### Results of a calculation of density, volume per atom and formation energy for crystals of space group P-3m1

In a series of SIESTA calculations with LDA, the density, volume per atom and formation energy were determined for 9 crystals of space group P-3m1, and the table summarizes the outcome. Unlike the other columns, the mean atomic mass was not calculated but derived from the formula of each crystal.

| crystal | density (g/cm³) | volume per atom (Å³) | formation energy (eV/atom) | mean atomic mass (u) |
|---|---|---|---|---|
| VWN2 | 12.0 | 9.1 | -1.3546 | 65.70 |
| WMoN2 | 13.0 | 9.8 | -0.9474 | 76.95 |
| Ti3Ta3Al2C4 | 8.7 | 12.5 | -0.8242 | 65.70 |
| In2Ge2O5 | 6.5 | 12.9 | -1.4681 | 50.54 |
| Ba3CaTa2O9 | 7.5 | 14.1 | -3.5949 | 63.86 |
| GaAg2BiO4 | 8.1 | 14.3 | -1.1122 | 69.80 |
| BaNa2S2 | 3.2 | 25.6 | -1.7411 | 49.49 |
| GeBi2Sb2Se7 | 6.9 | 25.7 | -0.3290 | 107.24 |
| GeSb4Te7 | 6.7 | 30.0 | -0.1292 | 121.07 |

Within the table, GeSb4Te7 has the largest volume per atom, at 30.0 Å³, while VWN2 has the smallest, at 9.1 Å³. Crystals with a higher density tend to have a smaller volume per atom, although the trend is not strict. Not all crystals follow the trend, as GaAg2BiO4 and In2Ge2O5 show. The density is higher for GaAg2BiO4 (8.1 g/cm³ versus 6.5 g/cm³), but the volume per atom of GaAg2BiO4, 14.3 Å³, is larger than that of In2Ge2O5, 12.9 Å³. That GaAg2BiO4 is denser than In2Ge2O5 even though its atoms take up more room is explained by the heavier atoms of GaAg2BiO4, with a mean atomic mass of 69.80 u against 50.54 u. Density being mean atomic mass divided by volume per atom, the heavier atoms outweigh the larger volume. The mean volume per atom amounts to 22.9 Å³ among the 3 crystals that contain germanium and to 14.2 Å³ among the remaining ones.

With LDA, volumes tend to come out slightly smaller than measured ones, which makes the densities slightly too high. Calculations of this kind do not show whether all of these crystals can actually be made, and some of them exist only on paper.